The values of band gaps in this table are calculated, not measured. They come from r2SCAN runs in VASP 6.6.1 for 6 crystals that contain magnesium. All calculations start from structures that had been relaxed with PBEsol. The mean atomic mass is not a calculated result. It follows from the formula.

| crystal | structure | mean atomic mass (u) | band gap (eV) |
|---|---|---|---|
| MgReBiSb | I4/mmm | 135.3 | 0.00 |
| MgHgS2 | P4/mmm | 72.3 | 0.00 |
| Mg4Zn3CdTe8 | R3m | 89.2 | 1.88 |
| MgZrAl2O6 | Imm2 | 26.5 | 4.11 |
| MgAgF3 | cubic perovskite | 37.8 | 2.61 |
| Mg3Cu5 | C222 | 48.8 | 0.00 |

The band gap tends to fall as the mean atomic mass rises. Some crystals do not follow this. Mg4Zn3CdTe8 and Mg3Cu5 do not fit the tendency. The mean atomic mass is 89.2 u for Mg4Zn3CdTe8 and 48.8 u for Mg3Cu5. The band gap is 1.88 eV for Mg4Zn3CdTe8 and 0.00 eV for Mg3Cu5, so the band gap of Mg4Zn3CdTe8 is larger.

Not every crystal here is known to be makeable. Some of them exist only as calculations.